Listed are 6 crystals that contain cadmium with their maximum zone-centre phonon frequency without LO shift, band gap and minimum optical phonon frequency, as calculated with PBE in CP2K.

\begin{tabular}{lrrrr}
\hline
crystal & structure & max. phonon at Γ, no LO shift (cm⁻¹) & band gap (eV) & min. optical phonon at Γ (cm⁻¹) \\
\hline
SrCd2P2 & P-3m1 & 244.60 & 0.62 & 71.5 \\
ZnCdTeSe & P3m1 & 212.94 & 0.60 & 60.0 \\
MnCdSe2 & P3m1 & 200.16 & 0.26 & 42.8 \\
CdAu & NiAs type & 164.96 & 0.00 & 75.7 \\
Cd7Si & P4/mmm & 127.03 & 0.00 & 40.2 \\
TlCd3 & R-3m & 112.50 & 0.00 & 18.8 \\
\hline
\end{tabular}

Band gap and maximum zone-centre phonon frequency without LO shift tend to rise together, a larger band gap mostly going with a higher maximum zone-centre phonon frequency without LO shift.